Computed effective hole mass, formation energy and mean nearest-neighbour distance, crystals of space group P2

For 11 crystals of space group P2, the table gives the effective hole mass, formation energy and mean nearest-neighbour distance as calculated with PBE in VASP.

```json
[
  {"crystal": "SnSiO4", "hole mass (mₑ)": 4.445, "formation energy (eV/atom)": -2.063, "mean nearest-neighbour distance (Å)": 1.73},
  {"crystal": "Li2ZnGe2O6", "hole mass (mₑ)": 4.015, "formation energy (eV/atom)": -1.752, "mean nearest-neighbour distance (Å)": 1.81},
  {"crystal": "CaHfTa2O8", "hole mass (mₑ)": 2.422, "formation energy (eV/atom)": -3.136, "mean nearest-neighbour distance (Å)": 1.98},
  {"crystal": "Li2ZnSi2O6", "hole mass (mₑ)": 2.362, "formation energy (eV/atom)": -2.396, "mean nearest-neighbour distance (Å)": 1.72},
  {"crystal": "LaYTa2O8", "hole mass (mₑ)": 2.296, "formation energy (eV/atom)": -3.264, "mean nearest-neighbour distance (Å)": 2.01},
  {"crystal": "LaTa2AlO8", "hole mass (mₑ)": 2.250, "formation energy (eV/atom)": -2.973, "mean nearest-neighbour distance (Å)": 1.97},
  {"crystal": "LaYTaNbO8", "hole mass (mₑ)": 2.232, "formation energy (eV/atom)": -3.225, "mean nearest-neighbour distance (Å)": 2.00},
  {"crystal": "ZrHfGe2S8", "hole mass (mₑ)": 1.858, "formation energy (eV/atom)": -0.740, "mean nearest-neighbour distance (Å)": 2.33},
  {"crystal": "ZrHfGe2Se8", "hole mass (mₑ)": 1.568, "formation energy (eV/atom)": -0.613, "mean nearest-neighbour distance (Å)": 2.48},
  {"crystal": "WSiGeS6", "hole mass (mₑ)": 0.724, "formation energy (eV/atom)": -0.202, "mean nearest-neighbour distance (Å)": 2.18},
  {"crystal": "ZrHfTi2S8", "hole mass (mₑ)": 0.248, "formation energy (eV/atom)": -1.297, "mean nearest-neighbour distance (Å)": 2.39}
]
```

- At the top of the range for effective hole mass stands SnSiO4 with 4.445 mₑ. At the bottom stands ZrHfTi2S8 with 0.248 mₑ.
- In most cases, a larger effective hole mass goes together with a smaller mean nearest-neighbour distance.
- Compare Li2ZnGe2O6 with Li2ZnSi2O6: Li2ZnGe2O6 has the larger effective hole mass, 4.015 mₑ against 2.362 mₑ, while its mean nearest-neighbour distance of 1.81 Å is larger than the 1.72 Å of Li2ZnSi2O6.
- A mean effective hole mass of 2.860 mₑ holds for the 7 crystals that contain oxygen, against 1.099 mₑ for the remaining ones.